We ran PBEsol+D3(BJ) calculations in the unnamed code on 9 crystals of two elements, and the table shows the resulting band gap and bulk modulus. Unlike the other columns, the mean atomic mass comes straight from the formula rather than from the calculations.

| crystal | mean atomic mass (u) | band gap (eV) | bulk modulus (GPa) |
|---|---|---|---|
| NaBr (rock salt) | 51 | 4.25 | 25 |
| ZnF2 (rutile) | 34 | 3.46 | 113 |
| BaS3 (P-42_1m) | 58 | 1.32 | 47 |
| HgF2 (fluorite) | 80 | 0.80 | 106 |
| CoSb3 (skutterudite) | 106 | 0.39 | 107 |
| CoF2 (rutile) | 32 | 0.03 | 125 |
| LaN (rock salt) | 76 | 0.00 | 135 |
| MgB2 (AlB2 type) | 15 | 0.00 | 154 |
| MoPt2 (Immm) | 162 | 0.00 | 330 |

There is a general tendency for the band gap to be smaller in crystals whose bulk modulus is higher, with some exceptions. The tendency does not hold for ZnF2 and HgF2. Although the bulk modulus of ZnF2 is higher (113 GPa against 106 GPa), its band gap is larger than that of HgF2 (3.46 eV against 0.80 eV).